# Calculated density, formation energy and maximum zone-centre phonon frequency without LO shift for crystals that contain selenium

For 21 crystals that contain selenium I calculated the density, formation energy and maximum zone-centre phonon frequency without LO shift with LDA, using the unnamed code. The results are in the table below.

| crystal | structure | density (g/cm³) | formation energy (eV/atom) | max. phonon at Γ, no LO shift (cm⁻¹) |
|---|---|---|---|---|
| NbPtSe2S2 | P2/m | 7.1 | −0.5907 | 318.03 |
| CoSb6Se2 | P-62m | 7.6 | 0.1293 | 184.93 |
| FeRuSe4 | P2/m | 7.9 | −0.4919 | 316.84 |
| As2SeO2 | I4/mmm | 6.4 | −0.7167 | 461.08 |
| Ru2AsSe | Pmm2 | 9.3 | 0.0816 | 287.91 |
| Hg6TeSe3S2 | P3m1 | 8.2 | −0.1836 | 260.16 |
| SnSe2 | Fd-3m | 6.0 | −0.3193 | 233.10 |
| Mg6TeSe3S2 | P3m1 | 3.2 | −1.2454 | 383.61 |
| CaTiSeO2 | Pmm2 | 4.3 | −2.5603 | 637.75 |
| ZrHfAs3Se | P4mm | 8.6 | −0.9898 | 241.97 |
| CaSeS | Cc | 3.8 | −1.4135 | 322.48 |
| Sc2SeO2 | I-4m2 | 4.3 | −3.0293 | 602.56 |
| Sb2SeO2 | I4/mmm | 7.3 | −1.0735 | 428.91 |
| Sc2Te2Se | I-4m2 | 5.1 | −1.0944 | 299.20 |
| PbSe | rock salt | 8.6 | −0.5310 | 55.94 |
| ZnCdTeSe | R3m | 5.9 | −0.4132 | 190.85 |
| LiFeSeS | P3m1 | 4.2 | −0.5687 | 458.87 |
| YNbSiGeSe8 | I-4m2 | 5.1 | −0.5976 | 478.36 |
| PtSe2 | CdI2 type | 10.1 | −0.4260 | 220.85 |
| GaInSeS | R3m | 5.1 | −0.5652 | 297.49 |
| Cd2HgSeS2 | Cm | 6.3 | −0.5005 | 295.05 |

Of all entries, CoSb6Se2 has the highest formation energy, at 0.1293 eV/atom, and Sc2SeO2 has the lowest, at −3.0293 eV/atom. On the whole, maximum zone-centre phonon frequency without LO shift falls as formation energy rises in this table, with some exceptions. One exception is Ru2AsSe: its formation energy is higher than that of PbSe (0.0816 eV/atom against −0.5310 eV/atom), yet its maximum zone-centre phonon frequency without LO shift is higher (287.91 cm⁻¹ against 55.94 cm⁻¹). Mean formation energy: −1.8449 eV/atom for the 4 crystals that contain oxygen, −0.5718 eV/atom for all others.